**Comparing crystals with the antifluorite structure by Poisson's ratio, lattice parameter a and bulk modulus**

This step of the workflow collects the Poisson's ratio, lattice parameter a and bulk modulus of 16 crystals with the antifluorite structure, each calculated with SevenNet-0 using SevenNet 0.13.0.

| crystal | Poisson's ratio | a (Å) | bulk modulus (GPa) |
|---|---|---|---|
| K2O | 0.27 | 6.470 | 27 |
| Mg2Pb | 0.32 | 6.925 | 32 |
| Mg2Sb | 0.37 | 6.882 | 36 |
| In2Cd | 0.43 | 6.988 | 39 |
| In2Au | 0.41 | 6.690 | 47 |
| Mg2Ge | 0.32 | 6.418 | 48 |
| Mg2Si | 0.32 | 6.363 | 54 |
| Ga2Au | 0.43 | 6.211 | 63 |
| Cu2Ge | 0.45 | 5.666 | 103 |
| Al2Au | 0.42 | 6.064 | 107 |
| Fe2Ni | 0.42 | 5.426 | 123 |
| Al2Pt | 0.40 | 5.948 | 125 |
| Al2Ni | 0.35 | 5.629 | 127 |
| Hf2Co | 0.46 | 6.188 | 132 |
| Pd2Si | 0.38 | 5.744 | 164 |
| Co2P | 0.37 | 5.172 | 202 |

As a general tendency, the lattice parameter a and the bulk modulus move in opposite directions: crystals whose lattice parameter a is larger usually have a lower bulk modulus. This does not hold for Hf2Co and Cu2Ge. Although Hf2Co has the larger lattice parameter a of the two (6.188 Å against 5.666 Å), its bulk modulus is higher, at 132 GPa against 103 GPa. A steady fall in the bulk modulus is seen in the series Al2Au 107 GPa, Ga2Au 63 GPa, In2Au 47 GPa, where one element is replaced by the next one down its group. Looking at the bulk modulus column, Co2P comes out on top with 202 GPa and K2O at the bottom with 27 GPa. If only the 4 crystals that contain magnesium are considered, the mean bulk modulus is 42 GPa. The remaining crystals give a mean of 105 GPa.